### Volume per atom and density of crystals of space group I4mm

The table holds volume per atom and density for 17 crystals of space group I4mm. The values come from r2SCAN calculations run in the unnamed code. The mean atomic mass column follows directly from each formula. The list may include crystals that cannot be made. Such calculations do not decide this, and some entries exist only on paper.

<table>
<tr><th>crystal</th><th>volume per atom (Å³)</th><th>mean atomic mass (u)</th><th>density (g/cm³)</th></tr>
<tr><td>K2SiI5Br</td><td>38.664</td><td>91</td><td>3.916</td></tr>
<tr><td>BaMg3Nb2Al2O12</td><td>12.899</td><td>32</td><td>4.133</td></tr>
<tr><td>Cs2SiI5Br</td><td>42.153</td><td>112</td><td>4.413</td></tr>
<tr><td>LaBC</td><td>19.023</td><td>54</td><td>4.706</td></tr>
<tr><td>BaCa3Nb2Al2O12</td><td>11.884</td><td>34</td><td>4.816</td></tr>
<tr><td>LaAl3Ag</td><td>21.081</td><td>66</td><td>5.163</td></tr>
<tr><td>TiAlCu</td><td>14.273</td><td>46</td><td>5.367</td></tr>
<tr><td>BaSr3Nb2Al2O12</td><td>12.250</td><td>42</td><td>5.639</td></tr>
<tr><td>ZrTi2N2O</td><td>10.562</td><td>38</td><td>6.052</td></tr>
<tr><td>BaSrMoO4</td><td>14.770</td><td>55</td><td>6.182</td></tr>
<tr><td>Ba3Cu4PbTe8</td><td>30.684</td><td>118</td><td>6.407</td></tr>
<tr><td>AlGaInN3</td><td>10.872</td><td>42</td><td>6.454</td></tr>
<tr><td>ScIrSi3</td><td>16.189</td><td>64</td><td>6.594</td></tr>
<tr><td>TiAlRu</td><td>14.685</td><td>59</td><td>6.631</td></tr>
<tr><td>Zr4Ti4ZnAg3</td><td>18.919</td><td>79</td><td>6.915</td></tr>
<tr><td>LaIrSi3</td><td>18.141</td><td>83</td><td>7.604</td></tr>
<tr><td>Fe2CoPd2</td><td>13.212</td><td>77</td><td>9.639</td></tr>
</table>

The largest volume per atom in the table belongs to Cs2SiI5Br (42.153 Å³), the smallest to ZrTi2N2O (10.562 Å³). On the whole, sorting by mean atomic mass also sorts by volume per atom, with some departures. An exception: Fe2CoPd2, with mean atomic mass 77 u, has a volume per atom of 13.212 Å³, while LaBC, with mean atomic mass 54 u, has 19.023 Å³. So Fe2CoPd2 has the higher mean atomic mass, but its volume per atom is smaller. AlGaInN3 and BaMg3Nb2Al2O12 also break the trend. AlGaInN3 has the higher mean atomic mass, 42 u against 32 u, yet its volume per atom is smaller than that of BaMg3Nb2Al2O12, 10.872 Å³ against 12.899 Å³.